**Band gap, electron affinity and ionisation energy of films with (110) faces**

Below are band gap, electron affinity and ionisation energy of 10 films with (110) faces. We calculated them with PySCF at the PBEsol level.

```json
[
  {"crystal": "Eu2TeSe(110)", "crystal structure": "P4/mmm", "film": "6.2 Å", "band gap (eV)": 0.18, "electron affinity (eV)": 3.530, "ionisation energy (eV)": 3.7},
  {"crystal": "Ge2Sb2Te5(110)", "crystal structure": "P-1", "film": "10.1 Å", "band gap (eV)": 0.19, "electron affinity (eV)": 4.504, "ionisation energy (eV)": 4.7},
  {"crystal": "AlSb(110)", "crystal structure": "zinc blende", "film": "10.9 Å", "band gap (eV)": 0.37, "electron affinity (eV)": 4.412, "ionisation energy (eV)": 4.8},
  {"crystal": "In5Sb2As3(110)", "crystal structure": "–", "film": "11 Å, Sb at the surface", "band gap (eV)": 0.37, "electron affinity (eV)": 4.050, "ionisation energy (eV)": 4.4},
  {"crystal": "SnSeS(110)", "crystal structure": "I4_1md", "film": "7.9 Å", "band gap (eV)": 0.65, "electron affinity (eV)": 5.267, "ionisation energy (eV)": 5.9},
  {"crystal": "PbSe(110)", "crystal structure": "–", "film": "9 Å, Pb at the surface", "band gap (eV)": 0.97, "electron affinity (eV)": 3.780, "ionisation energy (eV)": 4.8},
  {"crystal": "SrO(110)", "crystal structure": "rock salt", "film": "5.4 Å", "band gap (eV)": 1.04, "electron affinity (eV)": 1.737, "ionisation energy (eV)": 2.8},
  {"crystal": "BaTe(110)", "crystal structure": "rock salt", "film": "19.7 Å", "band gap (eV)": 1.15, "electron affinity (eV)": 2.269, "ionisation energy (eV)": 3.4},
  {"crystal": "PbCl2(110)", "crystal structure": "fluorite", "film": "12.2 Å", "band gap (eV)": 3.12, "electron affinity (eV)": 3.406, "ionisation energy (eV)": 6.5},
  {"crystal": "CsBr(110)", "crystal structure": "CsCl type", "film": "18.0 Å", "band gap (eV)": 3.93, "electron affinity (eV)": 1.321, "ionisation energy (eV)": 5.3}
]
```

The band gap ranges from 0.18 eV for Eu2TeSe(110) to 3.93 eV for CsBr(110). A larger band gap mostly goes with a smaller electron affinity here.

The tendency does not hold for SnSeS(110) compared with Eu2TeSe(110). SnSeS(110) has the larger band gap, 0.65 eV against 0.18 eV. Its electron affinity of 5.267 eV is still larger than the 3.530 eV of Eu2TeSe(110). PbCl2(110) and SrO(110) are another exception. PbCl2(110) has the larger band gap, with 3.12 eV against 1.04 eV. Yet its electron affinity is larger, with 3.406 eV against 1.737 eV.